### Calculated elastic constant C44, bulk modulus, longitudinal speed of sound and lattice parameter a of crystals of space group P6_3/mmc that contain platinum

I calculated elastic constant C44, bulk modulus, longitudinal speed of sound and lattice parameter a for 10 crystals of space group P6_3/mmc that contain platinum with PBEsol, using the unnamed plane-wave code. The results are collected in the table below.

```
crystal,C44 (GPa),bulk modulus (GPa),longitudinal speed of sound (km/s),a (Å)
ThPt3,28.1,199.1,3.787,5.8515
PaPt3,40.9,230.7,4.068,5.6829
Ag3Pt,36.7,152.6,3.999,5.6544
NbPt3,75.3,282.4,4.833,5.5418
Nb2Al3Pt,106.3,178.7,6.242,5.1804
Ta2Al3Pt,111.6,190.2,5.445,5.1480
Mg2PtSn,37.3,91.7,4.256,4.6029
Pt2Sn3,27.5,119.6,3.752,4.3542
YGaPt2,55.8,145.9,4.101,4.3305
MnPtGe,27.6,151.6,4.051,4.2782
```

As a rule, the bulk modulus is higher where the lattice parameter a is larger, though not in every case. Mg2PtSn and MnPtGe are an exception. Mg2PtSn has the larger lattice parameter a (4.6029 Å against 4.2782 Å). Yet its bulk modulus is lower, at 91.7 GPa against 151.6 GPa. The largest value of bulk modulus in this set, 282.4 GPa, is that of NbPt3. The smallest, 91.7 GPa, is that of Mg2PtSn.